Table of distance to the site's neighbours and change in volume per atom for point defects in crystals that contain titanium

I used SevenNet 0.13.0 with SevenNet-l3i5+D3(BJ) to calculate the distance to the site's neighbours and change in volume per atom for 10 point defects in crystals that contain titanium. The table gives the values I obtained.

```
crystal	crystal structure	defect	mean distance to neighbours (Å)	change in volume (%)
TiO2	P4_2/mnm	Cr-doped, cell of 24 atoms	1.963	-0.449
ZrTiPb2O6	I4mm	Au-doped, cell of 40 atoms	2.320	-0.891
Sr2TiMnO6	Fm-3m	N-doped, cell of 40 atoms	1.944	0.496
TiPI	P3m1	Si-doped, cell of 27 atoms	2.499	-0.511
Sr2HfTiO6	I4/m	Bi-doped, cell of 40 atoms	2.183	3.430
TiSnSeS3	P3m1	Ga-doped, cell of 24 atoms	2.470	-3.673
TiSnS4	P3m1	Bi-doped, cell of 24 atoms	2.653	0.871
PbTiO3	P4mm	12.5% Bi	2.558	-1.321
ZrTi2Pb3O9	Pm	5.56% N	2.069	0.603
SrTiGeO5	P2_1/c	Ga-doped, cell of 32 atoms	1.849	0.323
```

I found the largest distance to the site's neighbours for Bi-doped TiSnS4, at 2.653 Å, while the smallest belongs to Ga-doped SrTiGeO5, at 1.849 Å. The distance to the site's neighbours and the change in volume per atom do not seem to be related in any clear way here. The 7 crystals that contain oxygen have a mean distance to the site's neighbours of 2.127 Å, while the others have a mean of 2.541 Å.